# Transverse speed of sound, density of states near the Fermi level and Young's modulus in crystals with the cubic perovskite structure

I calculated the transverse speed of sound, density of states near the Fermi level and Young's modulus of 6 crystals with the cubic perovskite structure with LDA, using CP2K 2026.2, and the table lists the results. Unlike the other columns, the mean atomic mass comes from the formula and not from any calculation.

```json
[
  {"crystal": "TlBiO3", "transverse speed of sound (km/s)": 2.44, "DOS within 0.2 eV of the Fermi level (states/eV per atom)": 0.374, "Young's modulus (GPa)": 152.92, "mean atomic mass (u)": 92},
  {"crystal": "KBiO3", "transverse speed of sound (km/s)": 3.31, "DOS within 0.2 eV of the Fermi level (states/eV per atom)": 0.414, "Young's modulus (GPa)": 173.05, "mean atomic mass (u)": 59},
  {"crystal": "RbBiO3", "transverse speed of sound (km/s)": 3.16, "DOS within 0.2 eV of the Fermi level (states/eV per atom)": 0.460, "Young's modulus (GPa)": 176.01, "mean atomic mass (u)": 68},
  {"crystal": "YTiO3", "transverse speed of sound (km/s)": 3.61, "DOS within 0.2 eV of the Fermi level (states/eV per atom)": 0.343, "Young's modulus (GPa)": 196.56, "mean atomic mass (u)": 37},
  {"crystal": "AlGaO3", "transverse speed of sound (km/s)": 3.84, "DOS within 0.2 eV of the Fermi level (states/eV per atom)": 0.404, "Young's modulus (GPa)": 201.52, "mean atomic mass (u)": 29},
  {"crystal": "AlInO3", "transverse speed of sound (km/s)": 3.87, "DOS within 0.2 eV of the Fermi level (states/eV per atom)": 0.256, "Young's modulus (GPa)": 253.23, "mean atomic mass (u)": 38}
]
```

Where one crystal has a higher Young's modulus than another, its transverse speed of sound is usually higher too. The transverse speed of sound of RbBiO3 is lower than that of KBiO3 (3.16 km/s against 3.31 km/s), even though RbBiO3 has the higher Young's modulus (176.01 GPa against 173.05 GPa).